For each of 9 crystals of three elements, band gap, effective hole mass and effective electron mass are given. These were obtained with WC, run in PySCF 2.15.1. Prior to these calculations, all structures had been relaxed with PBEsol.

| crystal | band gap (eV) | hole mass (mₑ) | electron mass (mₑ) |
|---|---|---|---|
| K4Br3Cl (Im-3m) | 4.208 | 1.03 | 0.33 |
| Cs2PtCl6 (Fm-3m) | 1.977 | 3.34 | 0.88 |
| Si3SnC4 (P-43m) | 1.757 | 0.60 | 0.49 |
| ZrPtGe (half-Heusler) | 1.340 | 0.40 | 1.14 |
| HfPtGe (half-Heusler) | 1.277 | 0.33 | 0.94 |
| InBN2 (P-4m2) | 0.821 | 0.30 | 0.16 |
| InTl2I3 (Cmmm) | 0.771 | 0.30 | 0.26 |
| LaNiSb (half-Heusler) | 0.491 | 0.27 | 0.55 |
| LaPtSb (half-Heusler) | 0.422 | 0.09 | 0.04 |

A tendency is seen: as the effective hole mass rises, the band gap mostly rises with it. The trend is not followed by Cs2PtCl6 and K4Br3Cl. The effective hole mass of Cs2PtCl6 is larger (3.34 mₑ, against 1.03 mₑ for K4Br3Cl), while the band gap of Cs2PtCl6, at 1.977 eV, is smaller than the 4.208 eV of K4Br3Cl. K4Br3Cl has the largest band gap in the table, at 4.208 eV. LaPtSb has the smallest, at 0.422 eV.